# Calculated band gap on the k-point mesh, formation energy and maximum atomic spin moment of crystals of space group Cmc2_1

Calculated with PBE+U in VASP 6.6.1, the band gap on the k-point mesh, formation energy and maximum atomic spin moment of 11 crystals of space group Cmc2_1 are set out below. Gaps under 0.1 eV are given as zero.

| crystal | gap on the k-point mesh (eV) | formation energy (eV/atom) | max. spin moment of an atom (μB) |
|---|---|---|---|
| Gd2Ir3Pb5 | 0.0 | -0.212 | 6.9 |
| Mn2Tl2O5 | 0.0 | -1.401 | 4.6 |
| Cr3FeO6 | 1.7 | -2.000 | 4.2 |
| BaMnFeO4 | 1.0 | -2.185 | 4.2 |
| Mn3Ag2SnO8 | 0.2 | -1.537 | 4.0 |
| Mn2CoBiO6 | 0.5 | -1.664 | 3.8 |
| Mn3Al2InO9 | 1.2 | -2.320 | 3.8 |
| YSc2CrO6 | 2.0 | -3.478 | 2.9 |
| Ca2CrPO6 | 1.6 | -2.958 | 2.9 |
| Ca3Cr2O7 | 1.3 | -2.751 | 2.0 |
| Lu3NiO6 | 1.5 | -3.278 | 2.0 |

Averaged over the 4 crystals that contain chromium, the maximum atomic spin moment is 3.0 μB. For the others the mean is 4.2 μB. There is a general tendency for a higher formation energy to be accompanied by a larger maximum atomic spin moment. Mn2CoBiO6 is an exception: its formation energy is higher than that of BaMnFeO4 (-1.664 eV/atom against -2.185 eV/atom), yet its maximum atomic spin moment is smaller (3.8 μB against 4.2 μB).